# Computed maximum atomic spin moments of crystals that contain arsenic

Calculated maximum atomic spin moments are given here for 6 crystals that contain arsenic. The method is PBE, and the program is GPAW with local orbitals. No calculation enters the mean atomic mass. It is fixed by the composition.

```
crystal          max. spin moment of an atom (μB)  mean atomic mass (u)
MnCu7As4 (Amm2)                             3.060                    67
Fe2As (P4/nmm)                              2.406                    62
Fe2As (P-62m)                               2.273                    62
Mn2As (P4/nmm)                              2.986                    62
Fe6As2P (P-6)                               2.213                    57
Fe6AsP2 (P-6)                               2.144                    52
```

The table shows a tendency. As the maximum atomic spin moment grows, the mean atomic mass mostly grows as well. Of the crystals in the table, MnCu7As4 has the largest maximum atomic spin moment, at 3.060 μB. The smallest maximum atomic spin moment belongs to Fe6AsP2, at 2.144 μB.